### Data on maximum atomic spin moment, distance to the site's neighbours and substitution energy for point defects in crystals that contain cobalt

Calculations with PBEsol in the unnamed code supplied the maximum atomic spin moment, distance to the site's neighbours and substitution energy shown here for 12 point defects in crystals that contain cobalt.

| crystal | crystal structure | defect | max. spin moment of an atom (μB) | mean distance to neighbours (Å) | substitution energy (eV) |
|---|---|---|---|---|---|
| FeCoNi | P3m1 | Zn-doped, cell of 27 atoms | 2.427 | 2.4929 | -0.27 |
| FeCo2Si | Heusler | Pb-doped, cell of 32 atoms | 2.757 | 2.5622 | 3.61 |
| FeCo3 | P4/mmm | Ni-doped, cell of 32 atoms | 2.420 | 2.4445 | -0.02 |
| HfCo2 | cubic Laves | Ni-doped, cell of 24 atoms | 0.469 | 2.4070 | -0.13 |
| GdCo5 | P6/mmm | Y-doped, cell of 36 atoms | 6.762 | 3.0000 | -0.20 |
| Al3CoNi2 | P-3m1 | Zn-doped, cell of 36 atoms | 0.151 | 2.4934 | 0.84 |
| CoSe | NiAs type | Cu-doped, cell of 36 atoms | 0.480 | 2.5005 | 0.11 |
| VCo2Sn | Heusler | Sb-doped, cell of 32 atoms | 1.046 | 2.5473 | 0.29 |
| Fe4CoNi2Pt | P4/mmm | Zn-doped, cell of 32 atoms | 2.599 | 2.6056 | -0.10 |
| CoPdSi | P-62m | As-doped, cell of 27 atoms | 0.602 | 2.3900 | 0.79 |
| Co2B | I4/mcm | Ni-doped, cell of 24 atoms | 1.020 | 2.4357 | 0.04 |
| TaNb2Co3 | P4/mmm | V-doped, cell of 24 atoms | 1.331 | 2.5330 | 0.03 |

At 6.762 μB, the maximum atomic spin moment of Y-doped GdCo5 is the largest listed. Zn-doped Al3CoNi2 sits at the other end with 0.151 μB. Sorting by distance to the site's neighbours shows a tendency: the larger the distance to the site's neighbours, the larger the maximum atomic spin moment, with some departures. Zn-doped Al3CoNi2 and As-doped CoPdSi run against this tendency: Zn-doped Al3CoNi2 has the larger distance to the site's neighbours of the two (2.4934 Å against 2.3900 Å), yet its maximum atomic spin moment is smaller (0.151 μB against 0.602 μB).

Energies refer to neutral defects and to atoms exchanged with the pure elements.